The maximum atomic spin moment and volume per atom given below for 7 crystals that contain iron come from calculations with PBEsol in the unnamed plane-wave code. The mean atomic mass needs no calculation, as it follows from the formula alone.

```
crystal     structure  max. spin moment of an atom (μB)  volume per atom (Å³)  mean atomic mass (u)
GdAl8Fe4       I4/mmm                             6.909                 14.25                    46
Fe2Si          I4/mmm                             1.177                 10.38                    47
Fe3Ni8Au         Pmmm                             2.911                 11.22                    70
FeCoRuGe        F-43m                             2.848                 12.19                    72
Fe2Co3Pt         Pmm2                             2.628                 11.61                    81
Fe2NiIr        P4/mmm                             2.674                 11.98                    91
InFe3CoIr3       Pmmm                             2.942                 13.52                   115
```

Of all the crystals listed, GdAl8Fe4 has the largest maximum atomic spin moment (6.909 μB) and Fe2Si the smallest (1.177 μB). There is a general tendency for the maximum atomic spin moment to be larger where the volume per atom is larger. Fe2NiIr and Fe3Ni8Au go against this tendency: with a volume per atom of 11.98 Å³, Fe2NiIr exceeds Fe3Ni8Au (11.22 Å³) in this respect, yet its maximum atomic spin moment, 2.674 μB, is smaller than that of Fe3Ni8Au, 2.911 μB.